## Results for point defects in crystals that contain carbon: substitution energy and distance to the site's neighbours

Below are the substitution energy and distance to the site's neighbours of 17 point defects in crystals that contain carbon. None of these values is measured: each was calculated with PET-OMAD-S, using UPET 0.3.1.

```
crystal     crystal structure                      defect  substitution energy (eV)  mean distance to neighbours (Å)
Hf2CO                    R-3m  Ti-doped, cell of 28 atoms                       0.0                             2.26
Ta2WMoC4                 Amm2   S-doped, cell of 24 atoms                      −0.9                             2.34
MoSi5C6                    Cm   N-doped, cell of 36 atoms                      −2.0                             1.92
TaNbCN                   P3m1  Ti-doped, cell of 36 atoms                      −0.7                             2.19
TaSi3C4                  P3m1   B-doped, cell of 32 atoms                       1.0                             1.94
Si3C                     R-3m   B-doped, cell of 32 atoms                      −0.6                             2.04
ZrHfCN                    R3m   W-doped, cell of 28 atoms                       2.9                             2.27
Al3InC3                 P-6m2   P-doped, cell of 28 atoms                      −1.8                             2.33
Re2C                 P6_3/mmc   S-doped, cell of 24 atoms                       0.9                             2.26
YB2C2                  P4/mbm  Sc-doped, cell of 40 atoms                       0.6                             2.65
Si3GeC2                  Pmm2   B-doped, cell of 24 atoms                       0.1                             1.72
Ti2CN                    R-3m  Hf-doped, cell of 28 atoms                       0.2                             2.18
Si5Ge3C2                  R3m   P-doped, cell of 30 atoms                      −1.5                             2.39
Si4SnC5                  P3m1   B-doped, cell of 40 atoms                       1.7                             1.95
Si4GeSn2C5                 Cm   B-doped, cell of 36 atoms                       0.9                             1.72
Ti4C3N                  Pm-3m   S-doped, cell of 32 atoms                      −0.1                             2.30
Ta2C                CdI2 type   P-doped, cell of 27 atoms                       1.5                             2.34
```

Averaged over the 7 crystals that contain silicon, the distance to the site's neighbours is 1.95 Å. The remaining crystals average 2.31 Å. Knowing the substitution energy of a crystal in this table tells us little about its distance to the site's neighbours.

The defect energies are for neutral defects, with atoms exchanged with the pure elements.